Calculated surface energy, ionisation energy and mean nearest-neighbour distance of films with (010) faces

Each of the 9 films with (010) faces below appears with its surface energy, ionisation energy and mean nearest-neighbour distance, computed with PBEsol in Quantum ESPRESSO.

```
crystal       crystal structure    film  surface energy (J/m²)  ionisation energy (eV)  mean nearest-neighbour distance (Å)
MgHf2O5(010)               Cmcm  10.3 Å                    1.8                   7.114                                 1.98
SnSiO4(010)                Cmmm  12.9 Å                    1.2                   7.310                                 1.85
ZrTiO4(010)              P2_1/m   5.4 Å                    1.1                   7.357                                 1.86
AlIn2P3(010)                 Cc  12.2 Å                    0.8                   5.404                                 2.41
K2PdO2(010)                Immm   7.9 Å                    0.6                   2.272                                 2.22
TaNbO5(010)              P2_1/m   3.8 Å                    0.6                   6.771                                 1.85
ZnSiS3(010)                  Cc   5.6 Å                    0.5                   6.361                                 2.10
HfMoO5(010)                  Cm   5.7 Å                    0.4                   6.882                                 1.82
Bi2O3(010)               P2_1/c  12.1 Å                    0.4                   5.076                                 2.14
```

Among these crystals, the largest mean nearest-neighbour distance belongs to AlIn2P3(010), at 2.41 Å, and the smallest to HfMoO5(010), at 1.82 Å. On the whole, the ionisation energy runs against the mean nearest-neighbour distance, with a larger mean nearest-neighbour distance usually accompanied by a lower ionisation energy. One case against the tendency: ZrTiO4(010), with a larger mean nearest-neighbour distance than HfMoO5(010) (1.86 Å against 1.82 Å), has an ionisation energy of 7.357 eV, which is higher than the 6.882 eV of HfMoO5(010).